Density and volume per atom of crystals of two elements

The table lists the density and volume per atom of 13 crystals of two elements, calculated with optB88-vdW in Quantum ESPRESSO. The mean atomic mass is not a result of the calculations. It follows from the chemical formula.

```
crystal    structure  density (g/cm³)  volume per atom (Å³)  mean atomic mass (u)
ScN        rock salt              4.3                11.403                 29.48
W2Mo          I4/mmm             16.1                15.959                154.54
NbAg            Cmmm              9.5                17.599                100.39
WSi2          P6_222              9.6                13.824                 80.00
WSi2          I4/mmm              9.6                13.887                 80.00
WN         NiAs type             16.0                10.245                 98.92
ZrW2     cubic Laves             13.6                18.612                152.97
WSi2          P6/mmm              9.2                14.395                 80.00
InN        rock salt              8.3                12.936                 64.41
HfW2     cubic Laves             16.5                18.311                182.06
SnP3            R-3m              4.0                21.902                 52.91
ZrSe2      CdI2 type              5.4                25.761                 83.06
K3Bi           Fm-3m              3.5                38.992                 81.57
```

- HfW2 has the highest density in the table, 16.5 g/cm³. The lowest value, 3.5 g/cm³, belongs to K3Bi.
- Where the density is higher, the mean atomic mass is mostly higher too.
- InN departs from this tendency: its density is higher than that of K3Bi (8.3 g/cm³ against 3.5 g/cm³), yet its mean atomic mass is lower (64.41 u against 81.57 u).
- InN has the lighter atoms, yet K3Bi is less dense. The reason is the larger volume per atom of K3Bi, 38.992 Å³ as against 12.936 Å³.
- The mean density is 12.9 g/cm³ for the 7 crystals that contain tungsten and 5.8 g/cm³ for the rest.